The table below lists the minimum direct gap and mean nearest-neighbour distance of 10 crystals that contain lead, as calculated with PBEsol in the unnamed plane-wave code.

\begin{tabular}{lrrr}
\hline
crystal & structure & minimum direct gap (eV) & mean nearest-neighbour distance (Å) \\
\hline
NbGaPb2O6 & Amm2 & 2.1 & 2.036 \\
TaAlPb2O6 & Fm-3m & 2.6 & 2.100 \\
ZrTiPb2O6 & Fm-3m & 2.4 & 2.143 \\
Hf2Pb3O7 & I4/mmm & 2.0 & 2.180 \\
Ba2Zr3PbO9 & P4/mmm & 3.4 & 2.252 \\
ZnSiPbSe4 & I-4 & 1.4 & 2.411 \\
MgZr2PbS6 & Pmm2 & 1.7 & 2.437 \\
Zn2Pb2TeSe2S & P3m1 & 1.2 & 2.574 \\
Pb2SeS & P3m1 & 1.1 & 2.913 \\
Pb4SeS3 & R-3m & 0.2 & 2.966 \\
\hline
\end{tabular}

- Of the crystals in the table, Pb4SeS3 has the largest mean nearest-neighbour distance, at 2.966 Å, and NbGaPb2O6 the smallest, at 2.036 Å.
- A larger minimum direct gap is generally accompanied by a smaller mean nearest-neighbour distance in this table.
- One exception is Ba2Zr3PbO9. Its minimum direct gap of 3.4 eV exceeds the 2.1 eV of NbGaPb2O6, while its mean nearest-neighbour distance, at 2.252 Å, is larger than that of NbGaPb2O6, at 2.036 Å.